Calculated formation energy and density for crystals that contain molybdenum

Below you'll find formation energy and density for 8 crystals that contain molybdenum. These are calculated values. I used the unnamed code with rVV10. The mean atomic mass column comes straight from the formula, not from the calculations.

| crystal | structure | mean atomic mass (u) | formation energy (eV/atom) | density (g/cm³) |
|---|---|---|---|---|
| MoO3 | Cmcm | 36.0 | -2.0664 | 4.7 |
| W2Mo3Se7S3 | Cm | 87.0 | -0.6636 | 7.0 |
| Mo4Te3S5 | Cm | 77.2 | -0.6546 | 5.9 |
| NbW2MoSe8 | Pmm2 | 99.0 | -0.5710 | 7.6 |
| MoTeS | R3m | 85.2 | -0.5226 | 6.4 |
| VMo3Te8 | Pm | 113.3 | -0.1908 | 7.2 |
| W2Mo2Te7Se | Pm | 127.6 | -0.1193 | 8.1 |
| Mo3SnTe8 | Pmm2 | 118.9 | -0.0292 | 7.0 |

There is a rough trend. A higher density mostly comes with a higher mean atomic mass. The trend breaks for NbW2MoSe8 and Mo3SnTe8. Their densities are 7.6 g/cm³ and 7.0 g/cm³, their mean atomic masses 99.0 u and 118.9 u. So NbW2MoSe8 has the higher density but a lower mean atomic mass. Volume per atom explains why Mo3SnTe8 is the less dense one. It is 28.3 Å³ for Mo3SnTe8 and 21.7 Å³ for NbW2MoSe8. This outweighs the heavier atoms of Mo3SnTe8. Group the crystals by whether they contain selenium. The 3 that do have a mean density of 7.6 g/cm³. The others come to 6.2 g/cm³.